For 13 crystals that contain germanium, the density, Young's modulus, minimum optical phonon frequency and maximum zone-centre phonon frequency without LO shift were calculated with MACE-MPA-0, using MACE 0.3.16. The table collects the results.

```
crystal,structure,density (g/cm³),Young's modulus (GPa),min. optical phonon at Γ (cm⁻¹),"max. phonon at Γ, no LO shift (cm⁻¹)"
Si2GeSnO8,C2,3.101,50,57.92,1042.1
Sc2HfGeO7,Cm,4.922,115,87.77,888.1
ZrSi5Ge2C4,R3,4.187,134,102.24,606.4
Ge7C,Amm2,5.351,82,65.53,444.3
Ge2SnPb3C2,Pmm2,7.785,50,33.71,401.2
Si3Ge6Sn,Cm,4.543,93,66.34,385.1
Co4SiGe3,R3,8.360,232,139.33,371.5
Ni4Si3Ge,R3,6.976,150,126.32,351.5
LiAlGe,half-Heusler,3.287,83,257.71,309.6
Mn2Al2GaGe,P4mm,5.671,118,117.04,302.1
Zr2ZnNi2Ge,Amm2,7.916,159,64.23,266.7
NiPdGe,P3m1,9.193,69,84.26,255.7
GePb4,R-3m,7.851,17,12.55,157.3
```

The density ranges from 3.101 g/cm³ for Si2GeSnO8 to 9.193 g/cm³ for NiPdGe. In general, the density is lower where the maximum zone-centre phonon frequency without LO shift is higher, though not in every case. Compare Ge7C with LiAlGe: a higher maximum zone-centre phonon frequency without LO shift for Ge7C (444.3 cm⁻¹ against 309.6 cm⁻¹) comes with a higher density (5.351 g/cm³ against 3.287 g/cm³). For the density, the mean is 8.028 g/cm³ over the 3 crystals that contain nickel and 5.506 g/cm³ over all others.